Here are the effective electron mass, minimum direct gap and mean nearest-neighbour distance I got for 10 crystals of space group R3m. All values were calculated in CP2K with LDA.

```
crystal    electron mass (mₑ)  minimum direct gap (eV)  mean nearest-neighbour distance (Å)
B5P3N2                   0.41                     1.45                               1.7216
Y2Al2GaN5                0.24                     2.25                               1.9595
ZrSnPb2O6                0.34                     2.91                               2.0872
Sc3AlInN5                0.44                     1.54                               2.1797
Al2AsP                   0.32                     2.22                               2.3742
Al4Sb3As                 0.12                     0.52                               2.5628
In2SeS                   0.08                     0.36                               2.5671
Sc2TeSeS                 0.68                     1.23                               2.6077
Al3Ga4Sb7                0.04                     0.47                               2.6277
AsPTe2Se                 0.08                     0.42                               2.7306
```

In terms of mean nearest-neighbour distance, AsPTe2Se was at the top with 2.7306 Å and B5P3N2 at the bottom with 1.7216 Å. Crystals with a larger mean nearest-neighbour distance mostly had a smaller minimum direct gap. One exception was ZrSnPb2O6: its mean nearest-neighbour distance was larger than that of B5P3N2 (2.0872 Å against 1.7216 Å), yet its minimum direct gap was larger (2.91 eV against 1.45 eV).